### Calculated density, density of states near the Fermi level and lattice parameter a of crystals with the hcp structure

The density, density of states near the Fermi level and lattice parameter a of 6 crystals with the hcp structure are shown below. They were computed with VASP 6.6.1 at the PBE+D3 level.

| crystal | density (g/cm³) | DOS within 0.2 eV of the Fermi level (states/eV per atom) | a (Å) |
|---|---|---|---|
| Ag | 10.6 | 0.277 | 2.866 |
| Be | 2.0 | 0.057 | 2.226 |
| In | 7.1 | 0.482 | 3.405 |
| Zn | 7.6 | 0.177 | 2.621 |
| Mg | 1.8 | 0.420 | 3.158 |
| Cd | 8.6 | 0.240 | 2.992 |

The table shows a tendency. The larger the lattice parameter a, the higher the density of states near the Fermi level, in most cases. Cd goes against this tendency when set beside Ag. Its lattice parameter a is larger (2.992 Å against 2.866 Å). Its density of states near the Fermi level is lower (0.240 states/eV per atom against 0.277 states/eV per atom). In has the largest lattice parameter a in the table (3.405 Å). The smallest belongs to Be (2.226 Å).